### Calculated Fermi velocity and mean nearest-neighbour distance for crystals that contain copper

We calculated the Fermi velocity and mean nearest-neighbour distance of 11 crystals that contain copper. The method was PBEsol. The program was VASP. The results are collected in the table below.

| crystal | structure | mean Fermi velocity (×10⁵ m/s) | mean nearest-neighbour distance (Å) |
|---|---|---|---|
| GaCuTe2 | P4/mmm | 7.756 | 2.77 |
| Co2NiCu | P3m1 | 3.505 | 2.42 |
| Cu2Sn | I4/mmm | 11.085 | 2.61 |
| Li2CuAs | Heusler | 5.807 | 2.57 |
| InNiCuAg | Pmmm | 6.320 | 2.66 |
| Co3Cu | Pmmm | 2.742 | 2.42 |
| HfZnCu2 | Heusler | 6.113 | 2.64 |
| AlCuRh | P3m1 | 5.475 | 2.52 |
| In2Cu | Immm | 11.727 | 2.66 |
| TiCuRu2 | R3m | 2.631 | 2.63 |
| NiCuPt | P3m1 | 3.132 | 2.51 |

Which crystal has the highest Fermi velocity? The answer is In2Cu, with 11.727 ×10⁵ m/s. The lowest Fermi velocity is found for TiCuRu2, with 2.631 ×10⁵ m/s. The Fermi velocity and the mean nearest-neighbour distance tend to move together. Where the Fermi velocity is higher, the mean nearest-neighbour distance is usually larger too. A few crystals may not follow this. The trend has exceptions, and Co2NiCu and TiCuRu2 are one example. Co2NiCu has a higher Fermi velocity than TiCuRu2 (3.505 ×10⁵ m/s versus 2.631 ×10⁵ m/s). Still, the mean nearest-neighbour distance of Co2NiCu is smaller (2.42 Å versus 2.63 Å).